Volume per atom, formation energy and density computed for crystals of space group Pm

For 12 crystals of space group Pm, the volume per atom, formation energy and density were calculated with PBEsol in VASP 6.6.1 and are given in the table.

| crystal | volume per atom (Å³) | formation energy (eV/atom) | density (g/cm³) |
|---|---|---|---|
| Al4Ga3In3Sb10 | 30.6 | -0.0856 | 5.10 |
| Zn2Cd2TeS3 | 24.0 | -0.5933 | 5.01 |
| Mg2GaIn2Hg | 21.8 | -0.1074 | 6.97 |
| Cd3Pd3Bi2 | 20.2 | -0.2002 | 11.03 |
| TiNbV2S8 | 18.1 | -0.8803 | 3.83 |
| MgIn2SnN4 | 14.8 | -0.2218 | 6.03 |
| Ti8Si5Ge3 | 14.7 | -0.5873 | 5.22 |
| BaZr2PbO6 | 14.6 | -2.9793 | 7.07 |
| CdPbS2O6 | 13.5 | -1.3022 | 5.92 |
| CoNi4Pt3Si8 | 13.0 | -0.6499 | 8.83 |
| V3Al3N8 | 12.0 | -0.9186 | 3.41 |
| Sc3Al3B2N8 | 10.6 | -1.2512 | 3.41 |

A similar density does not imply a similar formation energy: Mg2GaIn2Hg and BaZr2PbO6 have 6.97 g/cm³ and 7.07 g/cm³ but -0.1074 eV/atom and -2.9793 eV/atom. No systematic connection between the density and the formation energy can be made out from the values listed. A mean density of 3.97 g/cm³ is found for the 3 crystals that contain aluminium, compared with 6.66 g/cm³ for the rest. Some of these crystals are hypothetical, and calculations of this kind do not show whether all of them can be made.